Here are 10 crystals of space group P-3m1 that contain nitrogen with their formation energy and lattice parameter a. The values come from rev-vdW-DF2 calculations run in VASP.

| crystal | formation energy (eV/atom) | a (Å) |
|---|---|---|
| In2PN | 0.365 | 3.4350 |
| ZrMoN2 | -1.034 | 2.9574 |
| AlBN2 | -0.530 | 2.8746 |
| Ga2PN | 0.248 | 3.1234 |
| Al2PN | -0.384 | 2.9935 |
| HfMoN2 | -1.050 | 2.9452 |
| B2SbN | 1.516 | 2.8245 |
| TiMoN2 | -1.183 | 2.8507 |
| B2PN | 1.094 | 2.6393 |
| WMoN2 | -0.502 | 2.8473 |

I don't see any clear relation between the formation energy and the lattice parameter a in this table.